**Maximum zone-centre phonon frequency without LO shift, shear modulus and Fermi velocity of crystals that contain palladium**

Using GPAW at the r2SCAN level, we have calculated the maximum zone-centre phonon frequency without LO shift, shear modulus and Fermi velocity of 6 crystals that contain palladium, and the table below sets them side by side.

```
crystal     structure  max. phonon at Γ, no LO shift (cm⁻¹)  shear modulus (GPa)  mean Fermi velocity (×10⁵ m/s)
YPd3       Cu3Au type                                   184                58.22                           5.311
Li2AlPd         F-43m                                   433                32.98                           9.022
LiPd2Ge       Heusler                                   394                30.00                           7.692
LiPd2Sn       Heusler                                   339                25.82                           9.233
PdTe        rock salt                                   136                25.70                           9.988
Mg2Pd    antifluorite                                   265                20.79                          10.522
```

In most cases, a crystal with a higher shear modulus has a lower Fermi velocity, though this should be read as a tendency rather than a strict rule. Li2AlPd is one case that doesn't fit. Its shear modulus of 32.98 GPa is higher than the 30.00 GPa of LiPd2Ge. Its Fermi velocity of 9.022 ×10⁵ m/s is higher than the 7.692 ×10⁵ m/s of LiPd2Ge. The shear modulus ranges from 20.79 GPa for Mg2Pd up to 58.22 GPa for YPd3.